**Effective electron mass and band gap, computed for crystals that contain caesium**

For 8 crystals that contain caesium, this entry gives effective electron mass and band gap as obtained from PBEsol calculations in VASP. Being fixed by the formula, the mean atomic mass is listed for reference and was not calculated.

| crystal | structure | mean atomic mass (u) | electron mass (mₑ) | band gap (eV) |
|---|---|---|---|---|
| CsLaSn2O6 | P4/mmm | 61 | 0.2 | 1.0 |
| CsGaTe2 | C2/c | 114 | 0.3 | 1.4 |
| CsPbF3 | cubic perovskite | 79 | 0.4 | 2.6 |
| Cs2PbO3 | Cmcm | 87 | 0.4 | 1.6 |
| Cs2NaYF6 | Fm-3m | 49 | 0.4 | 7.1 |
| Cs2KGaCl6 | F-43m | 59 | 0.5 | 3.7 |
| CsRb2ScF6 | I4/m | 46 | 0.5 | 6.0 |
| Cs2Sn2Pb2O7 | P-3 | 79 | 1.0 | 2.8 |

In most cases, a crystal whose mean atomic mass is higher has a smaller band gap. Compared with CsLaSn2O6, Cs2PbO3 has a higher mean atomic mass, 87 u against 61 u. Even so, its band gap of 1.6 eV is larger than that of CsLaSn2O6, 1.0 eV.

Among the 3 crystals that contain fluorine, the band gap averages 5.2 eV. The remaining crystals average 2.1 eV. Between CsLaSn2O6, at 1.0 eV, and Cs2NaYF6, at 7.1 eV, lie all other band gaps of the table.